Here we compare 9 crystals of space group Pm by their formation energy and mean nearest-neighbour distance. All values come from calculations with PBEsol in VASP.

| crystal | formation energy (eV/atom) | mean nearest-neighbour distance (Å) |
|---|---|---|
| CoAg4PdSn2 | -0.0174 | 2.7769 |
| Cu3Ag2AuSn2 | -0.0156 | 2.7520 |
| AlGa4In3As8 | -0.2522 | 2.4858 |
| ZrV3Si2Ge2 | -0.3947 | 2.4755 |
| Ga3SbAs3P | -0.0990 | 2.4398 |
| Pd3Pt2RuSi3 | -0.6347 | 2.4065 |
| NiAgPt2Si4 | -0.4207 | 2.3882 |
| Ni2PdPtSi3Ge | -0.5887 | 2.3422 |
| Ta4NbMo3C4 | -0.4648 | 2.1350 |

- When we move to crystals whose formation energy is higher, the mean nearest-neighbour distance mostly becomes larger too.
- Ta4NbMo3C4 runs against this tendency: its formation energy is higher than that of Pd3Pt2RuSi3 (-0.4648 eV/atom against -0.6347 eV/atom), yet its mean nearest-neighbour distance is smaller (2.1350 Å against 2.4065 Å).
- Of all entries, Cu3Ag2AuSn2 has the highest formation energy, at -0.0156 eV/atom, and Pd3Pt2RuSi3 the lowest formation energy, at -0.6347 eV/atom.
- The 3 crystals that contain platinum have a mean formation energy of -0.5480 eV/atom, the others a mean of -0.2073 eV/atom.